The table lists the change in volume per atom and distance to the site's neighbours of 7 aluminium-doped crystals. The values were calculated with PET-MAD-S 1.6 in UPET.

| crystal | crystal structure | defect | change in volume (%) | mean distance to neighbours (Å) |
|---|---|---|---|---|
| Si3Ge7 | R3m | Al-doped, cell of 40 atoms | 0.54 | 2.439 |
| NiSi | P2_13 | Al-doped, cell of 32 atoms | 0.49 | 2.478 |
| Ge | diamond | Al-doped, cell of 32 atoms | 0.05 | 2.451 |
| Ge3C | R3m | Al-doped, cell of 28 atoms | -0.48 | 2.151 |
| HgCdTe2 | P3m1 | Al-doped, cell of 36 atoms | -0.80 | 2.668 |
| Pb3SeS2 | P-3m1 | Al-doped, cell of 36 atoms | -1.91 | 2.604 |
| Ga2InN3 | R3 | Al-doped, cell of 24 atoms | -3.46 | 1.896 |

The change in volume per atom does not follow the distance to the site's neighbours in any clear way here. The distance to the site's neighbours of Al-doped HgCdTe2 is 2.668 Å. This is the largest value in the table. The distance to the site's neighbours of Al-doped Ga2InN3 is the smallest, at 1.896 Å.